Calculated minimum direct gaps of crystals that contain selenium

Calculations with HSE06 in VASP provide the minimum direct gaps of the 10 crystals that contain selenium shown in the table below. The crystal structures had been relaxed beforehand with PBE+D3(BJ). The column of mean atomic mass is obtained from the formula of each crystal rather than from the calculations.

```
crystal,mean atomic mass (u),minimum direct gap (eV)
P2Se3 (P2_1/c),59.77,2.39
In2Se3 (Pnma),93.31,1.71
WSe3 (P-42_1m),105.19,1.01
GeAsSe (Pnna),75.51,2.05
ScSbSe3 (R3m),80.73,1.10
RuSe2 (Pnnm),86.34,1.97
BiSbTe2Se (Cm),132.98,0.23
W2Mo2Se5S3 (Pm),87.55,1.64
SbSeS (C2/m),77.60,1.44
GaSe (P-6m2),74.35,1.67
```

Of the crystals listed, P2Se3 has the largest minimum direct gap, at 2.39 eV, and BiSbTe2Se the smallest minimum direct gap, at 0.23 eV. Crystals with a larger minimum direct gap tend, on the whole, to have a lower mean atomic mass. In2Se3 departs from this tendency. Its minimum direct gap is larger than that of ScSbSe3 (1.71 eV against 1.10 eV), yet its mean atomic mass is higher (93.31 u against 80.73 u). Another such case is that of RuSe2 and SbSeS. The minimum direct gap of RuSe2, 1.97 eV, is larger than that of SbSeS, 1.44 eV, whereas the mean atomic mass of RuSe2 (86.34 u) is higher than that of SbSeS (77.60 u). The mean minimum direct gap is 0.92 eV among the 3 crystals that contain antimony and 1.78 eV among those that do not.